The table below lists the calculated net spin moments per atom of 7 crystals that contain tin, obtained with optB88-vdW in VASP. The crystal structures used here had previously been relaxed with PBEsol. Mean atomic masses need no calculation of this kind, since they follow from the formula.

```
crystal             mean atomic mass (u)  net moment per atom (μB)
CoRu2Sn (Heusler)                     95                      0.44
CoRu2Sn (P4_2/mmc)                    95                      0.53
CoRu2Sn (Pm-3m)                       95                      0.62
MnCoSn2 (Imm2)                        88                      0.64
HfMn6Sn6 (P6/mmm)                     94                      0.97
ZrMn6Sn6 (P6/mmm)                     87                      0.97
MgMn6Sn6 (P6/mmm)                     82                      1.01
```

The net spin moment per atom ranges from 0.44 μB for CoRu2Sn (Heusler) up to 1.01 μB for MgMn6Sn6. If the rows are compared pairwise, the one with the higher mean atomic mass usually has the smaller net spin moment per atom. HfMn6Sn6 runs against this trend. Its mean atomic mass is higher than that of MnCoSn2 (94 u against 88 u), yet its net spin moment per atom is larger (0.97 μB against 0.64 μB). Splitting the table helps. For the 4 crystals that contain cobalt, the mean net spin moment per atom is 0.56 μB, and for the remaining ones it is 0.98 μB.